The table below lists the Young's modulus and density of 7 crystals that contain lithium. All values were calculated with AM05 in VASP 6.6.1.

| crystal | Young's modulus (GPa) | density (g/cm³) |
|---|---|---|
| NaLiSe (half-Heusler) | 31.59 | 2.674 |
| LiAgF2 (P3m1) | 34.78 | 4.947 |
| KLi2Sb (Heusler) | 37.87 | 3.157 |
| NaLi2AgSe2 (P-4m2) | 39.27 | 4.014 |
| Li2MgHg (P4/mmm) | 49.50 | 5.338 |
| LiPd2Ge (Heusler) | 89.84 | 9.039 |
| LiPd2Si (Heusler) | 132.44 | 8.137 |

The table shows a tendency for the Young's modulus to grow as the density grows. The tendency does not hold for LiAgF2 and KLi2Sb: LiAgF2 has the higher density, 4.947 g/cm³ against 3.157 g/cm³, but a lower Young's modulus, 34.78 GPa against 37.87 GPa. The density ranges from 2.674 g/cm³ for NaLiSe to 9.039 g/cm³ for LiPd2Ge.